### Films that contain niobium: density of states near the Fermi level, surface energy and work function

This table holds calculated density of states near the Fermi level, surface energy and work function for 20 films that contain niobium. The calculations used r2SCAN as implemented in VASP.

| crystal | crystal structure | film | DOS within 0.2 eV of the Fermi level (states/eV per atom) | surface energy (J/m²) | work function (eV) |
|---|---|---|---|---|---|
| Nb2Ni(100) | I4/mcm | 6.2 Å | 1.3 | 2.697 | 3.5 |
| Ta6Nb(11-20) | R-3 | 12.3 Å | 1.3 | 2.838 | 4.2 |
| Nb8Au(100) | I4/mmm | 19.3 Å | 1.0 | 2.898 | 3.8 |
| NbP(11-20) | WC type | 4.9 Å | 1.0 | 2.363 | 4.4 |
| NbW3(010) | Cmmm | 6.8 Å | 0.9 | 3.340 | 4.8 |
| NbPt8(001) | I4/mmm | 3.9 Å | 0.9 | 2.220 | 5.6 |
| NbIrSi(001) | Pnma | 3.6 Å | 0.9 | 2.646 | 4.2 |
| TaNbP2(010) | Pmm2 | 5.0 Å | 0.8 | 2.827 | 4.6 |
| NbS(11-20) | NiAs type | 9.8 Å | 0.8 | 1.124 | 3.9 |
| NbSi2(0001) | P6_222 | 8.8 Å | 0.7 | 2.379 | 4.0 |
| TiNbB2(010) | Amm2 | 6.5 Å | 0.7 | 3.706 | 3.9 |
| Nb4As3P(010) | Cm | 8.5 Å | 0.6 | 2.511 | 4.5 |
| NbW8(100) | I4/mmm | 19.0 Å | 0.6 | 4.338 | 4.4 |
| NbN(10-10) | NiAs type | 5.0 Å | 0.5 | 2.161 | 4.2 |
| YNbN2(11-20) | P6_3/mmc | 6.3 Å | 0.4 | 2.385 | 3.1 |
| TiNbCN(010) | C2/m | 6.1 Å | 0.4 | 3.050 | 3.6 |
| TiTaNb2C4(110) | P4mm | 11.1 Å | 0.4 | 1.633 | 3.6 |
| ZrNbC2(11-20) | R-3m | 9.6 Å | 0.4 | 3.288 | 3.3 |
| Ta2NbCN2(010) | Amm2 | 18.3 Å | 0.3 | 3.362 | 4.6 |
| TaNbSe8(100) | P422 | 17.6 Å | 0.3 | 0.082 | 5.5 |

Of all entries, NbPt8(001) shows the largest work function (5.6 eV) and YNbN2(11-20) the smallest work function (3.1 eV). The work function and the density of states near the Fermi level show no consistent connection here.